# Computed gap between filled and empty levels and defect formation energy for point defects in crystals that contain oxygen

The following table gives the gap between filled and empty levels and defect formation energy of 19 point defects in crystals that contain oxygen, as calculated with PBEsol in Quantum ESPRESSO 7.5.

| crystal | crystal structure | defect | gap between filled and empty levels (eV) | defect formation energy (eV) |
|---|---|---|---|---|
| LaYAl2O6 | R32 | Al-on-Y antisite, cell of 40 atoms | 4.2 | 4.236 |
| ZrHfO4 | I4_1/a | O interstitial, cell of 25 atoms | 4.0 | 1.961 |
| ZrHfTiGeO8 | I-4 | O interstitial, cell of 25 atoms | 3.1 | 2.116 |
| Mg2ZnO3 | C2/m | Zn-on-Mg antisite, −1% biaxial strain in the (11-20) plane, cell of 24 atoms | 2.7 | 2.834 |
| AlGa3GeO8 | Cm | O vacancy (site 4 of 8), cell of 25 atoms | 2.5 | 4.228 |
| SnSiO4 | Cmmm | O vacancy (3-fold site), +0.8% biaxial strain in the (001) plane, cell of 23 atoms | 2.2 | 3.725 |
| Al2Ga2SiO8 | C2/m | O vacancy (next to 2 Al and 1 Si), cell of 25 atoms | 1.6 | 6.642 |
| MgZn2O3 | P3m1 | O vacancy (site 4 of 6), cell of 35 atoms | 1.5 | 3.813 |
| MgGaInO4 | R3m | O interstitial, cell of 29 atoms | 1.5 | 1.673 |
| Zn3CdO4 | P3m1 | O vacancy (site 2 of 4), cell of 31 atoms | 0.2 | 3.971 |
| BaSrMn2O6 | P6_3/mmc | Ba-on-Sr antisite, cell of 40 atoms | 0.2 | 0.181 |
| Y2HfTiO7 | Cm | Li interstitial, cell of 34 atoms | 0.1 | 0.278 |
| Ba2SrP2O8 | R-3m | Ba vacancy, cell of 25 atoms | 0.0 | 9.540 |
| AlGa2InO6 | R3 | Ga vacancy (site 2 of 2), cell of 39 atoms | 0.0 | 9.479 |
| YAl3O6 | R3 | Al vacancy (site 2 of 3), cell of 39 atoms | 0.0 | 11.413 |
| HfO2 | P4_2/mnm | H interstitial, cell of 25 atoms | 0.0 | 2.354 |
| HfTiO4 | P2_1/m | F interstitial, cell of 25 atoms | 0.0 | -0.709 |
| HfTi2GeO8 | Pmmm | O vacancy (next to 2 Ge and 1 Ti), cell of 35 atoms | 0.0 | 4.077 |
| YVO4 | I4_1/amd | H interstitial, cell of 37 atoms | 0.0 | 0.835 |

The gap between filled and empty levels did not follow the defect formation energy in any recognizable way among these crystals. A similar defect formation energy did not imply a similar gap between filled and empty levels: the Al-on-Y antisite in LaYAl2O6 and the O vacancy in AlGa3GeO8, with 4.236 eV and 4.228 eV, had a gap between filled and empty levels of 4.2 eV and 2.5 eV respectively. The defect energies were calculated for neutral defects, with atoms exchanged against the pure elements.